The density, volume per atom and formation energy given here for 9 crystals of space group I4/mmm that contain silicon come from MACE-MPA-0 calculations in MACE. The mean atomic mass is not calculated but follows from the formula.

```
crystal     mean atomic mass (u)  density (g/cm³)  volume per atom (Å³)  formation energy (eV/atom)
YIr2Si2                    105.9           10.591                  16.6                     −1.0917
LuMn2Si2                    68.2            7.452                  15.2                     −0.6583
SiO2                        20.0            1.867                  17.8                     −2.9723
BaSi4                       49.9            3.848                  21.5                     −0.1120
SiPb2O4                     72.4            8.882                  13.5                     −1.8076
Co2Pt3Si10                  65.6            7.279                  15.0                     −0.4222
CeCu2Si2                    64.7            6.504                  16.5                     −0.5750
Si2P2O                      26.8            2.354                  18.9                     −0.7316
NbSi2                       49.7            5.606                  14.7                     −0.4653
```

Where the density is higher, the mean atomic mass is mostly higher as well. The tendency fails for NbSi2 compared with BaSi4: density 5.606 g/cm³ against 3.848 g/cm³, yet mean atomic mass 49.7 u against 49.9 u, so its mean atomic mass is lower despite its higher density. Although its atoms are heavier, BaSi4 is the less dense of the two because they take up more room: 21.5 Å³ per atom against 14.7 Å³ for NbSi2. YIr2Si2 has the highest density in the table (10.591 g/cm³), SiO2 the lowest density (1.867 g/cm³). Crystals that contain oxygen (3 in the table) average 4.368 g/cm³ in density, the remaining ones 6.880 g/cm³.